Density and volume per atom of crystals that contain yttrium from calculation

I ran LDA calculations in GPAW for 14 crystals that contain yttrium, and the table gives the density and volume per atom that came out of them. I did not calculate the mean atomic mass. It comes directly from the chemical formula.

<table>
<tr><th>crystal</th><th>mean atomic mass (u)</th><th>density (g/cm³)</th><th>volume per atom (Å³)</th></tr>
<tr><td>YPtBi (half-Heusler)</td><td>164.3</td><td>11.47</td><td>23.80</td></tr>
<tr><td>YInAg3Au (R3m)</td><td>120.7</td><td>10.66</td><td>18.80</td></tr>
<tr><td>YPd2Sn (Heusler)</td><td>105.1</td><td>9.59</td><td>18.20</td></tr>
<tr><td>Y3InAg2 (P-3m1)</td><td>99.5</td><td>7.22</td><td>22.90</td></tr>
<tr><td>LuY3Ni4Sb4 (P-43m)</td><td>97.0</td><td>8.20</td><td>19.64</td></tr>
<tr><td>YZn (rock salt)</td><td>77.1</td><td>5.40</td><td>23.73</td></tr>
<tr><td>YTi2Ga4 (I4/mmm)</td><td>66.2</td><td>6.60</td><td>16.67</td></tr>
<tr><td>YTaO4 (P-4m2)</td><td>55.6</td><td>8.50</td><td>10.86</td></tr>
<tr><td>RbYO2 (R-3m)</td><td>51.6</td><td>5.32</td><td>16.09</td></tr>
<tr><td>YAl2 (cubic Laves)</td><td>47.6</td><td>4.10</td><td>19.29</td></tr>
<tr><td>LaY5Nb2O14 (C2/m)</td><td>45.1</td><td>5.93</td><td>12.63</td></tr>
<tr><td>YTaSi2O8 (I-4)</td><td>37.8</td><td>6.51</td><td>9.65</td></tr>
<tr><td>LaYAl2O6 (R32)</td><td>37.8</td><td>6.13</td><td>10.23</td></tr>
<tr><td>YB2C2 (P4/mbm)</td><td>26.9</td><td>4.61</td><td>9.70</td></tr>
</table>

Crystals with a higher mean atomic mass mostly have a higher density as well. Compare RbYO2 with YTaSi2O8. Although RbYO2 has the higher mean atomic mass, 51.6 u against 37.8 u, its density of 5.32 g/cm³ is lower than that of YTaSi2O8, 6.51 g/cm³.

I find RbYO2 less dense than YTaSi2O8 even though its atoms are heavier. Each atom occupies 16.09 Å³, against 9.65 Å³ in YTaSi2O8, and this outweighs the extra mass. Of all the crystals here, YPtBi has the highest density (11.47 g/cm³), while YAl2 has the lowest (4.10 g/cm³). Calculations of this kind do not show whether all of these crystals can be made, and some of them exist only on paper.